Calculated change in volume per atom and substitution energy, bismuth-doped crystals

Below are change in volume per atom and substitution energy for 11 bismuth-doped crystals. All numbers come from our own PET-MAD-S 1.6 calculations in UPET.

| crystal | crystal structure | defect | change in volume (%) | substitution energy (eV) |
|---|---|---|---|---|
| Li3Ag3Sn2 | Pmm2 | Bi-doped, cell of 32 atoms | 1.237 | 0.0 |
| Ag3AsS4 | P-43m | Bi-doped, cell of 32 atoms | 2.764 | 0.4 |
| IrO2 | P4_2/mnm | Bi-doped, cell of 24 atoms | 4.605 | 0.8 |
| Ti3Sb | Pm-3n | Bi-doped, cell of 32 atoms | 0.640 | 0.9 |
| SnPb5Te4S2 | Pm | Bi-doped, cell of 24 atoms | -1.104 | 1.0 |
| Mg4P2Se | P4/mmm | Bi-doped, cell of 28 atoms | 1.358 | 1.1 |
| SiGe | Pmma | Bi-doped, cell of 32 atoms | 2.406 | 1.4 |
| Pb3TeSeS | P3m1 | Bi-doped, cell of 24 atoms | 0.103 | 1.5 |
| SrTiO3 | cubic perovskite | Bi-doped, cell of 40 atoms | -0.154 | 6.0 |
| NbW2CN2 | P-6m2 | Bi-doped, −2.4% biaxial strain in the (0001) plane, cell of 24 atoms | 1.915 | 7.0 |
| Zr2Ti3N5 | R-3m | Bi-doped, cell of 40 atoms | 1.870 | 7.7 |

The substitution energy is highest for Bi-doped Zr2Ti3N5 (7.7 eV) and lowest for Bi-doped Li3Ag3Sn2 (0.0 eV). The substitution energy does not follow the change in volume per atom in any clear way here. Among these crystals, 3 contain titanium. Their substitution energy averages 4.9 eV, while the rest average 1.6 eV. All defects here are neutral. Their energies assume that atoms are exchanged with the pure elements.